**Table of density of states near the Fermi level and substitution energy for zinc-doped crystals**

Each row of the table corresponds to one of 9 zinc-doped crystals and gives its density of states near the Fermi level and substitution energy. The values were calculated with PBEsol using Quantum ESPRESSO 7.5.

| crystal | crystal structure | defect | DOS within 0.4 eV of the Fermi level (states/eV per atom) | substitution energy (eV) |
|---|---|---|---|---|
| TiCo2Sn | Heusler | Zn-doped, cell of 32 atoms | 0.54 | 1.044 |
| HfGaNi | P-62m | Zn-doped, cell of 27 atoms | 0.45 | 0.633 |
| Al4CuIr | I422 | Zn-doped, cell of 24 atoms | 0.41 | 0.554 |
| In | I4/mmm | Zn-doped, cell of 27 atoms | 0.43 | 0.445 |
| Ga2Pt | antifluorite | Zn-doped, cell of 24 atoms | 0.42 | 0.327 |
| Ru | fcc | Zn-doped, cell of 27 atoms | 0.99 | 0.037 |
| PdIrGe | P4/nmm | Zn-doped, cell of 24 atoms | 0.54 | -0.436 |
| Co3PdSi3Ge | R3 | Zn-doped, cell of 32 atoms | 0.33 | -0.529 |
| Zr3Ag | P4/mmm | Zn-doped, −1% biaxial strain in the (001) plane, cell of 32 atoms | 1.17 | -0.640 |

No clear trend connects the substitution energy with the density of states near the Fermi level here.

Defect energies in this data set are for neutral defects, with atoms exchanged with the pure elements.